Below are the layer spacing and energy above the bulk for 11 sheets that contain oxygen. I computed every value with MACE-MPA-0+D3(BJ) in MACE.

```
crystal,form,layer spacing (Å),energy above the bulk (J/m²)
PtO2,3 layers,4.3844,0.768
SbPO4,2 layers,5.1856,0.588
Ge2CO2,4 layers,6.2451,0.790
As2O3,2 layers,6.6348,0.437
AsPO4,3 layers,4.2210,0.843
TaVO5,2 layers,7.0372,0.363
NbIBrO,2 layers,7.2423,0.286
Sb2S2O,2 layers,13.4398,0.674
Li2TeO3,2 layers,6.5062,0.394
Ti2CO2,3 layers,5.3461,1.022
BiBrO,2 layers,7.9254,0.330
```

- Ti2CO2 has the highest energy above the bulk in the table (1.022 J/m²), and NbIBrO has the lowest energy above the bulk (0.286 J/m²).
- The layer spacing and the energy above the bulk tend to move in opposite directions in this table, although a few rows break the pattern.
- Sb2S2O and TaVO5 do not fit the trend: layer spacing 13.4398 Å against 7.0372 Å, yet energy above the bulk 0.674 J/m² against 0.363 J/m², so the energy above the bulk of Sb2S2O is higher.
- Ge2CO2 and SbPO4 also go against the trend. Ge2CO2 has the larger layer spacing of the two (6.2451 Å against 5.1856 Å), but its energy above the bulk is higher than that of SbPO4 (0.790 J/m² against 0.588 J/m²).